**Values of bulk modulus and lattice parameter a in crystals with the bcc structure**

Below are 8 crystals with the bcc structure with their bulk modulus and lattice parameter a, each calculated with PET-OMAD-S using UPET.

```
crystal  bulk modulus (GPa)  a (Å)
Sr                    11.62   4.67
Bi                    58.09   3.91
Sb                    68.48   3.73
Li                    13.26   3.43
Ta                   177.34   3.28
Nb                   147.42   3.27
W                    294.72   3.16
Be                   116.38   2.50
```

The bulk modulus ranges from 11.62 GPa for Sr to 294.72 GPa for W. As a rule, the bulk modulus is lower where the lattice parameter a is larger, with some exceptions. Ta runs against this trend. Its lattice parameter a is larger than that of Be (3.28 Å against 2.50 Å), yet its bulk modulus is higher (177.34 GPa against 116.38 GPa).